## Table of density and density of states at the Fermi level for crystals of space group I4/mmm

The table lists the density and density of states at the Fermi level of 6 crystals of space group I4/mmm, calculated with PBEsol in VASP 6.6.1.

| crystal | density (g/cm³) | DOS at the Fermi level (states/eV per atom) |
|---|---|---|
| CdPb2H6 | 8.1 | 0.1 |
| ScZn4 | 6.5 | 0.3 |
| HgPb2H6 | 9.5 | 0.2 |
| ZnPb2H6 | 8.0 | 0.2 |
| Ni | 9.3 | 1.3 |
| CuPb2H6 | 8.5 | 0.1 |

In this table, density and density of states at the Fermi level show no clear relation. In the series ZnPb2H6 0.2 states/eV per atom, CdPb2H6 0.1 states/eV per atom, HgPb2H6 0.2 states/eV per atom, one element moves down its group, but the density of states at the Fermi level neither rises nor falls throughout.